**Table of volume per atom, density and elastic constant C11 for crystals that contain aluminium**

All values in the following table come from SevenNet-l3i5 calculations in SevenNet 0.13.0 and give the volume per atom, density and elastic constant C11 of 19 crystals that contain aluminium.

| crystal | structure | volume per atom (Å³) | density (g/cm³) | C11 (GPa) |
|---|---|---|---|---|
| NbAlO4 | I4_1/a | 10.021 | 5.079 | 417.58 |
| AlW6Si | Pm-3 | 15.693 | 15.318 | 376.44 |
| LiAlO2 | R-3m | 8.302 | 3.296 | 367.96 |
| Al2Co | CdI2 type | 13.052 | 4.788 | 280.10 |
| TiAl6Co6 | P6/mmm | 12.751 | 5.643 | 264.56 |
| Al2CoCu2 | R3m | 12.872 | 6.192 | 242.64 |
| Al4CdSnO8 | F-43m | 11.306 | 4.900 | 223.99 |
| Al2Co2Cu | I4/mmm | 12.388 | 6.310 | 203.46 |
| Al3Cu3Pt2 | P-6m2 | 15.063 | 9.119 | 178.05 |
| Al2PtRh | P4/mmm | 14.175 | 10.308 | 167.96 |
| Nb3Al3N8 | P-6 | 14.366 | 3.895 | 165.29 |
| Al5Ni2 | P6_3/mmc | 14.202 | 4.214 | 146.22 |
| Al5Ni | I4/mcm | 15.652 | 3.423 | 138.07 |
| ScAlGaInS6 | R3 | 20.042 | 3.719 | 130.08 |
| Sr4Al6O13 | I-43m | 16.675 | 3.119 | 123.04 |
| AlCuAu2 | I-4m2 | 15.803 | 12.727 | 113.49 |
| CsAlSiO4 | P6_3 | 16.605 | 3.600 | 110.64 |
| AlAgTeS | R3m | 21.268 | 5.749 | 84.94 |
| AlGaBi2 | P3m1 | 33.454 | 6.387 | 56.04 |

NbAlO4 shows the highest elastic constant C11 in this set, 417.58 GPa, and AlGaBi2 the lowest, 56.04 GPa. Crystals with a larger volume per atom mostly have a lower elastic constant C11, although the trend is not strict. One exception to this is AlW6Si, which has a larger volume per atom than Al2Co2Cu (15.693 Å³ against 12.388 Å³), yet its elastic constant C11 of 376.44 GPa is higher than the 203.46 GPa of Al2Co2Cu. AlW6Si and Al5Ni match closely in volume per atom (15.693 Å³ versus 15.652 Å³) but are well apart in elastic constant C11, where AlW6Si has 376.44 GPa and Al5Ni has 138.07 GPa.